**Table of shear modulus, elastic constant C12, elastic constant C11 and maximum atomic spin moment for crystals that contain iron**

Listed are 7 crystals that contain iron with their shear modulus, elastic constant C12, elastic constant C11 and maximum atomic spin moment, each calculated with PBEsol in the unnamed code.

```
crystal            shear modulus (GPa)  C12 (GPa)  C11 (GPa)  max. spin moment of an atom (μB)
Fe8Co3Ni (Pm-3m)                    22        147        209                             2.678
FeNi2 (I4/mmm)                     101         72        378                             2.539
MnFe2Si (Heusler)                   75        255        285                             2.414
FeCu3S4 (P-43m)                     23         25         86                             2.383
FeCoNi (P3m1)                       65        168        322                             2.364
Al3Fe4 (I4/mmm)                     69         96        168                             2.108
Fe3Si (Pm-3n)                      103        100        401                             2.032
```

No crystal in the table exceeds the elastic constant C11 of Fe3Si (401 GPa), and none falls below that of FeCu3S4 (86 GPa). Crystals with a higher shear modulus tend to have a higher elastic constant C11 as well. An exception is MnFe2Si: its shear modulus is higher than that of FeCoNi (75 GPa against 65 GPa), yet its elastic constant C11 is lower (285 GPa against 322 GPa).